### Calculated Young's modulus, minimum optical phonon frequency and Poisson's ratio for crystals of four elements

Here we have 17 crystals of four elements, and the table gives their Young's modulus, minimum optical phonon frequency and Poisson's ratio as we calculate them with PBE in VASP.

| crystal | Young's modulus (GPa) | min. optical phonon at Γ (cm⁻¹) | Poisson's ratio |
|---|---|---|---|
| TaNbAsP (P3m1) | 278.85 | 171.24 | 0.241 |
| ZnRhIrGe (F-43m) | 125.12 | 142.43 | 0.396 |
| Li2TaPO6 (R-3) | 306.02 | 112.45 | 0.224 |
| TaAlWMo (F-43m) | 97.30 | 98.97 | 0.424 |
| AlInAsP (Pmm2) | 88.17 | 80.20 | 0.269 |
| ScZnInO4 (R3m) | 138.64 | 78.89 | 0.337 |
| K2NbBiO6 (Fm-3m) | 223.87 | 76.18 | 0.216 |
| Al3GaSb2As2 (Fmm2) | 83.61 | 71.97 | 0.250 |
| TaNbAg2O6 (R3) | 98.20 | 63.49 | 0.381 |
| ScAlCu2O4 (P-3m1) | 145.41 | 56.79 | 0.335 |
| AlGa2Sb2As (Imm2) | 77.88 | 51.59 | 0.243 |
| Cd4SiSnO8 (F-43m) | 97.56 | 46.32 | 0.376 |
| Al2GaInSb4 (Cm) | 65.45 | 38.22 | 0.256 |
| Cd3TeSeS (Cm) | 40.37 | 37.25 | 0.346 |
| LaScSb2O6 (R3m) | 47.07 | 34.69 | 0.377 |
| Be2Cd2Te3Se (R3m) | 56.52 | 29.62 | 0.293 |
| Ba2CaWO6 (I4/m) | 59.86 | 23.37 | 0.410 |

Young's modulus and minimum optical phonon frequency tend to move together here: a higher Young's modulus usually comes with a higher minimum optical phonon frequency. One exception shows up with ScAlCu2O4 and TaAlWMo: ScAlCu2O4 has the higher Young's modulus (145.41 GPa against 97.30 GPa), and still its minimum optical phonon frequency is lower, 56.79 cm⁻¹ against 98.97 cm⁻¹.